Crystals that contain indium: elastic constant C44 and Grüneisen parameter

Take 14 crystals that contain indium. Their elastic constant C44 and Grüneisen parameter were worked out with PBEsol in VASP 6.6.1, and that is what the table shows.

```
crystal            C44 (GPa)  Grüneisen parameter at 300 K
In2S3 (R-3c)            19.9                          1.24
AlIn2As3 (I-4m2)        39.2                          0.59
YInCu2 (Heusler)        50.5                          1.99
In2Se3 (R-3c)           12.7                          1.27
InB3P4 (P-4m2)          92.3                          0.49
GaInBP3 (P3m1)          44.2                          0.81
In4As3P (P-43m)         36.5                          0.62
AlIn4As5 (I-4m2)        37.1                          0.48
In4AsP3 (I-42m)         41.2                          0.55
ScIn3N4 (Pm-3m)        127.4                          2.09
In2O3 (R-3c)            60.9                          1.16
Al2InAsP2 (I-4m2)       50.7                          0.53
AlIn2P3 (I-4m2)         47.2                          0.56
InPS4 (I-4)             18.9                          0.62
```

If you try to line up the elastic constants C44 against the Grüneisen parameters, no clear pattern comes out for these crystals.